Results for crystals that contain mercury: elastic constant C44 and shear modulus

The table covers 16 crystals that contain mercury. Its columns give the elastic constant C44 and shear modulus. Every value comes from a calculation with PBEsol in Quantum ESPRESSO.

<table>
<tr><th>crystal</th><th>structure</th><th>C44 (GPa)</th><th>shear modulus (GPa)</th></tr>
<tr><td>Cu2HgSiS4</td><td>I-42m</td><td>39.02</td><td>30</td></tr>
<tr><td>Zn3HgSeS3</td><td>P3m1</td><td>22.12</td><td>26</td></tr>
<tr><td>Zn3HgSe4</td><td>P-4m2</td><td>32.92</td><td>24</td></tr>
<tr><td>GaHgSbSe</td><td>R3m</td><td>20.52</td><td>23</td></tr>
<tr><td>ZnBeHgTe3</td><td>P3m1</td><td>19.02</td><td>21</td></tr>
<tr><td>ZnHgSe2</td><td>R3m</td><td>17.71</td><td>19</td></tr>
<tr><td>Al2HgTe4</td><td>I-4</td><td>25.53</td><td>18</td></tr>
<tr><td>ZnCd2HgSe4</td><td>P-4m2</td><td>24.30</td><td>17</td></tr>
<tr><td>ZnCdHgTe3</td><td>P3m1</td><td>14.04</td><td>16</td></tr>
<tr><td>Hg3Se2S</td><td>I-4m2</td><td>21.94</td><td>15</td></tr>
<tr><td>HgTe</td><td>zinc blende</td><td>20.54</td><td>14</td></tr>
<tr><td>HgCdTe2</td><td>P-4m2</td><td>19.51</td><td>14</td></tr>
<tr><td>Hg3TeS2</td><td>P3m1</td><td>10.87</td><td>13</td></tr>
<tr><td>MgCdHgTe3</td><td>P3m1</td><td>11.09</td><td>13</td></tr>
<tr><td>MgHg2Te3</td><td>I-4m2</td><td>17.35</td><td>13</td></tr>
<tr><td>BaHgO2</td><td>R-3m</td><td>5.27</td><td>12</td></tr>
</table>

In most pairs of crystals, the one with the higher shear modulus also has the higher elastic constant C44. Check GaHgSbSe and ZnCd2HgSe4 for yourself. GaHgSbSe has the higher shear modulus (23 GPa, against 17 GPa for ZnCd2HgSe4), yet its elastic constant C44 (20.52 GPa) is lower than that of ZnCd2HgSe4 (24.30 GPa). ZnBeHgTe3 and Hg3Se2S form another exception. ZnBeHgTe3 has the higher shear modulus, 21 GPa against 15 GPa. Its elastic constant C44 is nonetheless lower, 19.02 GPa against 21.94 GPa. The elastic constant C44 is highest for Cu2HgSiS4 and lowest for BaHgO2. The values are 39.02 GPa and 5.27 GPa.